We consider here 8 crystals that contain silicon, whose densities of states near the Fermi level were computed with PBE in GPAW and are listed in the table that follows. The column giving the mean atomic mass is derived from the formula, not from the calculations.

```
crystal               DOS within 0.2 eV of the Fermi level (states/eV per atom)  mean atomic mass (u)
NbSiC2 (P6_3mc)                                                           0.424                 36.25
TaWSi4 (P4/mmm)                                                           0.217                 79.52
NbNiSi2Ge2 (F222)                                                         0.663                 58.84
TaSi2Ge2C (P3m1)                                                          0.357                 65.73
HfCoSi2Ge2 (R3m)                                                          0.285                 73.14
Nb2Si (antifluorite)                                                      0.764                 71.30
Hf2SiGe (Pmma)                                                            0.336                114.42
CoAuSi4 (R-3m)                                                            0.358                 61.37
```

There is a general tendency for the density of states near the Fermi level to be lower in those crystals whose mean atomic mass is higher. The tendency does not hold for Nb2Si and NbSiC2. Although the mean atomic mass of Nb2Si is higher (71.30 u as against 36.25 u), its density of states near the Fermi level of 0.764 states/eV per atom is higher than the 0.424 states/eV per atom of NbSiC2. Of the crystals in the table, Nb2Si has the highest density of states near the Fermi level, at 0.764 states/eV per atom, and TaWSi4 the lowest, at 0.217 states/eV per atom. Those crystals that contain niobium, 3 in number, average 0.617 states/eV per atom in density of states near the Fermi level, whereas the rest average 0.311 states/eV per atom.